# Minimum direct gap and formation energy of crystals that contain niobium: calculated values

I calculated the minimum direct gap and formation energy of 17 crystals that contain niobium with HSE06, using VASP 6.6.1, and the values are collected below. Only the mean atomic mass is not a calculated quantity here, since it follows from the formula.

| crystal | mean atomic mass (u) | minimum direct gap (eV) | formation energy (eV/atom) |
|---|---|---|---|
| NbCu3Te4 (I-42m) | 99.24 | 0.852 | -0.21 |
| LiNbN2 (R-3m) | 31.96 | 2.274 | -0.86 |
| NbRuP (half-Heusler) | 74.98 | 2.485 | -0.81 |
| Sr2NbAlO6 (P4/mmm) | 39.11 | 2.513 | -3.10 |
| NbRuAs (half-Heusler) | 89.63 | 2.547 | -0.74 |
| Li3NbTe3Se (R3m) | 71.94 | 2.716 | -0.89 |
| Nb2MoO8 (Cmm2) | 37.25 | 3.063 | -2.48 |
| BaNbNO2 (P4mm) | 55.25 | 3.258 | -2.41 |
| NbAlPb2O6 (Fm-3m) | 63.03 | 3.760 | -2.22 |
| KNbO3 (P4mm) | 36.00 | 3.901 | -2.65 |
| CsNbO3 (P4mm) | 54.76 | 3.930 | -2.58 |
| NaNbO3 (P4mm) | 32.78 | 4.080 | -2.63 |
| MgNbVO6 (Cm) | 29.35 | 4.168 | -2.68 |
| Ca2NbAlO6 (Fm-3m) | 29.60 | 4.612 | -3.11 |
| BaCaScNbO6 (R3) | 41.13 | 4.861 | -3.26 |
| KNbO3 (R3m) | 36.00 | 4.887 | -2.65 |
| YNbO4 (I4_1/a) | 40.97 | 5.745 | -3.37 |

Of all entries, NbCu3Te4 shows the highest formation energy, at -0.21 eV/atom, while the lowest formation energy belongs to YNbO4, at -3.37 eV/atom. Crystals with a larger minimum direct gap mostly have a lower formation energy.

One exception is NbAlPb2O6: its minimum direct gap is larger than that of Sr2NbAlO6 (3.760 eV against 2.513 eV), yet its formation energy is higher (-2.22 eV/atom against -3.10 eV/atom). The mean formation energy is -2.76 eV/atom for the 12 crystals that contain oxygen and -0.70 eV/atom for the remaining ones. For Sr2NbAlO6 the minimum direct gap is 2.513 eV and the formation energy -3.10 eV/atom. For NbRuAs the minimum direct gap is similar at 2.547 eV, but the formation energy is clearly different at -0.74 eV/atom.